## Calculated shear modulus and volume per atom for crystals of space group Pmc2_1

The table below lists the shear modulus and volume per atom of 11 crystals of space group Pmc2_1, all calculated with SevenNet-0 in SevenNet 0.13.0.

```json
[
  {"crystal": "WSiC2", "shear modulus (GPa)": 72.0, "volume per atom (Å³)": 10.9},
  {"crystal": "Co4Si3Ge", "shear modulus (GPa)": 62.5, "volume per atom (Å³)": 12.1},
  {"crystal": "Mg3CoSi2O8", "shear modulus (GPa)": 54.4, "volume per atom (Å³)": 10.8},
  {"crystal": "TiWSi2", "shear modulus (GPa)": 52.0, "volume per atom (Å³)": 14.5},
  {"crystal": "TiNi2MoSi2", "shear modulus (GPa)": 50.4, "volume per atom (Å³)": 13.0},
  {"crystal": "Rh2SiGe", "shear modulus (GPa)": 41.8, "volume per atom (Å³)": 14.7},
  {"crystal": "NiPdSiGe", "shear modulus (GPa)": 31.9, "volume per atom (Å³)": 14.3},
  {"crystal": "Ga2FeCo", "shear modulus (GPa)": 29.8, "volume per atom (Å³)": 12.7},
  {"crystal": "WGeO5", "shear modulus (GPa)": 24.8, "volume per atom (Å³)": 14.9},
  {"crystal": "YHfCoNi", "shear modulus (GPa)": 20.6, "volume per atom (Å³)": 17.9},
  {"crystal": "TiVO4", "shear modulus (GPa)": 19.1, "volume per atom (Å³)": 16.9}
]
```

A quick scan shows that the volume per atom ranges from 10.8 Å³ for Mg3CoSi2O8 up to 17.9 Å³ for YHfCoNi. As a general pattern, the volume per atom tends to be smaller where the shear modulus is higher. Some crystals may not follow it. Not every pair follows it. Compare TiWSi2 and Ga2FeCo: the shear modulus of TiWSi2 is 52.0 GPa, that of Ga2FeCo is 29.8 GPa, but for the volume per atom we find 14.5 Å³ for TiWSi2 and 12.7 Å³ for Ga2FeCo, so the volume per atom of TiWSi2 is larger. Splitting the table into two groups helps. Those that contain silicon, 7 crystals in all, average 12.9 Å³ in volume per atom, compared with 15.6 Å³ for the rest.